## How crystals of space group Cmme compare: density and volume per atom

We calculated the density and volume per atom of 15 crystals of space group Cmme. The method was PBE, and the program was VASP. The results fill the table below. The mean atomic mass is simply worked out from the chemical formula, not from the calculations.

```
crystal  mean atomic mass (u)  density (g/cm³)  volume per atom (Å³)
BeH2                        4             0.58                  10.5
MgH2                        9             0.71                  20.6
BeS                        21             1.25                  27.2
MgBe2F4                    17             2.23                  12.6
B                          11             2.27                   7.9
BF                         15             2.40                  10.3
AlC2                       17             2.45                  11.5
RbHg                      143             4.16                  57.0
Se                         79             5.83                  22.5
Sb                        122             6.80                  29.7
Sn                        119             7.25                  27.2
Cu3Mo2                     77             9.29                  13.7
Al2CuIr                    77             9.41                  13.7
TiTa                      114            10.67                  17.8
TiW                       116            11.66                  16.5
```

RbHg has the largest volume per atom in the table, at 57.0 Å³. B has the smallest, at 7.9 Å³. In most cases, the crystal with the larger volume per atom also has the higher mean atomic mass.

BeS and TiW go against the trend. The volume per atom is 27.2 Å³ for BeS and 16.5 Å³ for TiW. But the mean atomic mass is 21 u for BeS and 116 u for TiW, so it is lower for BeS. Likewise, compare MgH2 with MgBe2F4. The volume per atom is 20.6 Å³ for MgH2 and 12.6 Å³ for MgBe2F4. The mean atomic mass is 9 u for MgH2 and 17 u for MgBe2F4. Here the crystal with the larger volume per atom has the mean atomic mass that is lower.